### Table of density, mean nearest-neighbour distance and formation energy for crystals of three elements

Calculated values (revPBE+D3(BJ), CP2K) of the density, mean nearest-neighbour distance and formation energy for 17 crystals of three elements follow. The mean atomic mass is not a calculated result. It follows from the formula.

```
crystal  structure  density (g/cm³)  mean atomic mass (u)  mean nearest-neighbour distance (Å)  formation energy (eV/atom)
AgBiSe2       R-3m            8.318                 118.7                                 2.84                      −0.276
InPbS2      P4/mmm            6.690                  96.5                                 2.88                      −0.594
Si2PbN4         Cc            6.456                  45.6                                 1.78                      −0.211
MgHgS2      P4/mmm            6.274                  72.3                                 2.67                      −0.889
TlBiI4        Cmmm            5.427                 153.5                                 3.13                      −0.772
BaSbBr        Fmmm            5.055                 113.0                                 3.11                      −1.352
SiGe5N8         Pm            4.941                  35.9                                 1.81                      −0.245
MgCdTe2      I-42d            4.849                  98.0                                 2.78                      −0.515
GaInP2          Cm            4.539                  61.6                                 2.40                      −0.285
GaCuS2       I-42d            4.498                  49.3                                 2.28                      −0.714
Si2GeN4         Cc            4.366                  26.4                                 1.75                      −0.760
MgGeAs2      I-42d            4.240                  61.7                                 2.47                      −0.179
Si2GeN4     P2_1/m            3.994                  26.4                                 1.74                      −0.799
GaAlP2          Cm            3.317                  39.7                                 2.34                      −0.501
Al2AsP         R3m            3.176                  40.0                                 2.36                      −0.453
LiS3N         R-3c            2.457                  23.4                                 1.84                      −0.145
K5LiSe3      P-62m            2.421                  48.8                                 2.91                      −1.037
```

Of all entries, AgBiSe2 has the highest density, at 8.318 g/cm³, and K5LiSe3 the lowest, at 2.421 g/cm³. Where the mean atomic mass is higher, the density is mostly higher too. The tendency fails for K5LiSe3 and Si2GeN4 (Cc). Although K5LiSe3 has the higher mean atomic mass (48.8 u against 26.4 u), its density is lower (2.421 g/cm³ against 4.366 g/cm³). The volume per atom of K5LiSe3 is 33.481 Å³, that of Si2GeN4 (Cc) only 10.042 Å³. This outweighs the heavier atoms of K5LiSe3, which is therefore the less dense crystal. The trend fails for MgCdTe2 and Si2PbN4 as well: although MgCdTe2 has the higher mean atomic mass of the two (98.0 u, compared with 45.6 u for Si2PbN4), its density of 4.849 g/cm³ is lower than the 6.456 g/cm³ of Si2PbN4. Although the atoms of MgCdTe2 are heavier, it is less dense than Si2PbN4, since each atom occupies more volume, 33.553 Å³ against 11.737 Å³.